### Computed band gap and ionisation energy of selected films with (100) faces

For each of 7 films with (100) faces, the table lists the band gap and ionisation energy. These are computed values, obtained with HSE06@PBE as implemented in GPAW. Structural relaxation was done beforehand, with PBEsol.

```
crystal         crystal structure    film  band gap (eV)  ionisation energy (eV)
Ga3As2P(100)                I-4m2   7.9 Å          1.672                   5.427
Al2InAsP2(100)               Imm2   8.0 Å          2.031                   5.865
GaInS2(100)                Pmn2_1   7.5 Å          2.141                   6.410
La2AlGaO6(100)               I4/m  10.8 Å          4.976                   7.345
HfO2(100)                P4_2/nmc  12.4 Å          5.223                   6.608
ZrHfO4(100)                  Cmmm  13.7 Å          5.633                   8.590
HfSiO4(100)                P4/nbm   5.0 Å          6.339                   8.753
```

Crystals with a higher ionisation energy mostly have a larger band gap as well. Compare La2AlGaO6(100) with HfO2(100). The ionisation energy of La2AlGaO6(100) is higher (7.345 eV against 6.608 eV), while its band gap is smaller (4.976 eV against 5.223 eV), contrary to the tendency. Of the crystals in the table, HfSiO4(100) has the highest ionisation energy (8.753 eV) and Ga3As2P(100) the lowest (5.427 eV).